**A table of density of states near the Fermi level and distance to the site's neighbours for phosphorus-doped crystals**

What follows is a table of 18 phosphorus-doped crystals with their density of states near the Fermi level and distance to the site's neighbours, each value calculated with PBE in VASP.

```
crystal	crystal structure	defect	DOS within 0.4 eV of the Fermi level (states/eV per atom)	mean distance to neighbours (Å)
LaTe3	–	P-doped, sheet, cell of 32 atoms	0.325	3.133
HfCdAu2Sn2	R3m	P-doped, cell of 24 atoms	0.283	3.129
Cu4SbAs	P4mm	P-doped, +2.25% biaxial strain in the (001) plane, cell of 24 atoms	0.327	2.634
TiAs	P6_3/mmc	P-doped, cell of 32 atoms	0.560	2.563
ZrHfCN	R3m	P-doped, cell of 28 atoms	0.252	2.472
HfNbC2	P-6m2	P-doped, cell of 36 atoms	0.358	2.461
Hf4C3N	Pm-3m	P-doped, cell of 32 atoms	0.198	2.452
Ta3NbC4	Cmmm	P-doped, cell of 32 atoms	0.328	2.430
TaNb4CN4	P-6m2	P-doped, cell of 40 atoms	0.304	2.363
TiCrC2	R-3m	P-doped, cell of 28 atoms	0.544	2.351
Si3C	R-3m	P-doped, cell of 32 atoms	0.178	2.338
MoN	WC type	P-doped, cell of 36 atoms	0.544	2.335
TaSiC2	P3m1	P-doped, cell of 36 atoms	0.358	2.323
TiN	rock salt	P-doped, cell of 32 atoms	0.445	2.304
NbSi3C4	P3m1	P-doped, cell of 32 atoms	0.214	2.192
InCu3O2	R-3m	P-doped, cell of 24 atoms	0.148	2.173
IrO2	P4_2/mnm	P-doped, cell of 24 atoms	0.482	2.129
Si5GeC4	Cm	P-doped, cell of 30 atoms	0.137	1.852
```

In this set of crystals, knowing the distance to the site's neighbours tells you little about the density of states near the Fermi level.